### Data set: maximum shift of a host atom and outward shift of the neighbours of point defects in crystals that contain rhenium

For each of 6 point defects in crystals that contain rhenium, the file records the maximum shift of a host atom and outward shift of the neighbours as calculated with LDA using VASP.

```
crystal     crystal structure                                       defect  max. shift of a host atom (Å)  mean outward shift of neighbours (Å)
NbReB4                  P-6m2    B vacancy (site 1 of 6), cell of 47 atoms                           0.10                                  0.09
Re3MoO12                Im-3m   O vacancy (next to 2 Re), cell of 31 atoms                           0.11                                  0.07
ReWO6                  P4/mmm                 Re vacancy, cell of 31 atoms                           0.18                                  0.04
AlRe2B2                  Cmmm                 Al vacancy, cell of 24 atoms                           0.09                                 −0.01
ReBiO4                   Cmcm    O vacancy (site 1 of 3), cell of 23 atoms                           0.31                                 −0.05
Ti4NbIr2Re               R-3m  Ti vacancy (14-fold site), cell of 31 atoms                           2.54                                 −0.18
```

- Of the crystals listed, the Al vacancy in AlRe2B2 has the smallest maximum shift of a host atom (0.09 Å) and the Ti vacancy in Ti4NbIr2Re the largest (2.54 Å).
- Crystals with a larger outward shift of the neighbours generally have a smaller maximum shift of a host atom, although the pattern is not without exceptions.
- The trend does not hold for the O vacancy in Re3MoO12 and the Al vacancy in AlRe2B2. Although the O vacancy in Re3MoO12 has the larger outward shift of the neighbours of the two (0.07 Å versus −0.01 Å), its maximum shift of a host atom of 0.11 Å is larger than that of the Al vacancy in AlRe2B2 (0.09 Å).